Results for crystals that contain oxygen: band gaps

The band gaps of 8 crystals that contain oxygen are listed below. They were computed with VASP 6.6.1, using HSE06. All structures had first been relaxed with r2SCAN. Unlike the other columns, the mean atomic mass comes from the formula alone.

```json
[
  {"crystal": "TiBiO3", "structure": "R-3c", "band gap (eV)": 0.00, "mean atomic mass (u)": 60.97},
  {"crystal": "VW3O8", "structure": "Cmmm", "band gap (eV)": 0.00, "mean atomic mass (u)": 60.87},
  {"crystal": "PdO", "structure": "P4_2/mmc", "band gap (eV)": 0.89, "mean atomic mass (u)": 61.21},
  {"crystal": "TaPb2BiO6", "structure": "Pmm2", "band gap (eV)": 2.35, "mean atomic mass (u)": 90.03},
  {"crystal": "KLaSn2O6", "structure": "I-42m", "band gap (eV)": 3.37, "mean atomic mass (u)": 51.14},
  {"crystal": "TiSn3O8", "structure": "P3m1", "band gap (eV)": 4.16, "mean atomic mass (u)": 44.33},
  {"crystal": "Mg6ZnO7", "structure": "I4/mmm", "band gap (eV)": 4.75, "mean atomic mass (u)": 23.09},
  {"crystal": "SrAl2B2O7", "structure": "R32", "band gap (eV)": 6.39, "mean atomic mass (u)": 22.93}
]
```

The mean atomic mass and the band gap tend to move in opposite directions. Where the mean atomic mass is higher, the band gap is mostly smaller. TaPb2BiO6 and VW3O8 go against this tendency. The mean atomic mass of TaPb2BiO6 is higher, 90.03 u against 60.87 u. Yet its band gap is larger, 2.35 eV against 0.00 eV.